This screening covered 11 films with (100) faces. Their ionisation energy, minimum direct gap and surface energy were computed with r2SCAN in GPAW 26.7.0 and are collected in the table.

<table>
<tr><th>crystal</th><th>crystal structure</th><th>film</th><th>ionisation energy (eV)</th><th>minimum direct gap (eV)</th><th>surface energy (J/m²)</th></tr>
<tr><td>Ca3H2I4(100)</td><td>I4/mmm</td><td>17.9 Å</td><td>6.52</td><td>3.1</td><td>0.16</td></tr>
<tr><td>HfGeO4(100)</td><td>Cmmm</td><td>6.5 Å</td><td>8.43</td><td>2.3</td><td>0.92</td></tr>
<tr><td>SnO2(100)</td><td>rutile</td><td>12.1 Å</td><td>8.43</td><td>2.2</td><td>1.47</td></tr>
<tr><td>Cd2SeS(100)</td><td>Pmn2_1</td><td>6.4 Å</td><td>5.99</td><td>2.0</td><td>0.44</td></tr>
<tr><td>Ag3PS4(100)</td><td>Pmn2_1</td><td>15.1 Å</td><td>5.76</td><td>2.0</td><td>0.32</td></tr>
<tr><td>In3As2P(100)</td><td>I-4m2</td><td>4.3 Å</td><td>5.33</td><td>1.8</td><td>0.51</td></tr>
<tr><td>B3P2N(100)</td><td>Imm2</td><td>9.0 Å</td><td>5.85</td><td>1.7</td><td>1.13</td></tr>
<tr><td>Al2PN(100)</td><td>P-4m2</td><td>16.0 Å</td><td>5.00</td><td>1.6</td><td>0.94</td></tr>
<tr><td>AlInTl2Se4(100)</td><td>I-42m</td><td>4.0 Å</td><td>5.86</td><td>1.4</td><td>0.24</td></tr>
<tr><td>Al2BAsP2(100)</td><td>Imm2</td><td>9.2 Å</td><td>5.73</td><td>1.3</td><td>0.96</td></tr>
<tr><td>Ga2InSb3(100)</td><td>I-4m2</td><td>4.4 Å</td><td>4.95</td><td>1.0</td><td>0.43</td></tr>
</table>

The minimum direct gap ranges from 1.0 eV for Ga2InSb3(100) to 3.1 eV for Ca3H2I4(100). There is a general trend for the ionisation energy and the minimum direct gap to rise together, although it does not hold for every crystal. The trend has exceptions. AlInTl2Se4(100) has a higher ionisation energy than In3As2P(100) (5.86 eV against 5.33 eV), yet its minimum direct gap, 1.4 eV, is smaller than that of In3As2P(100), 1.8 eV.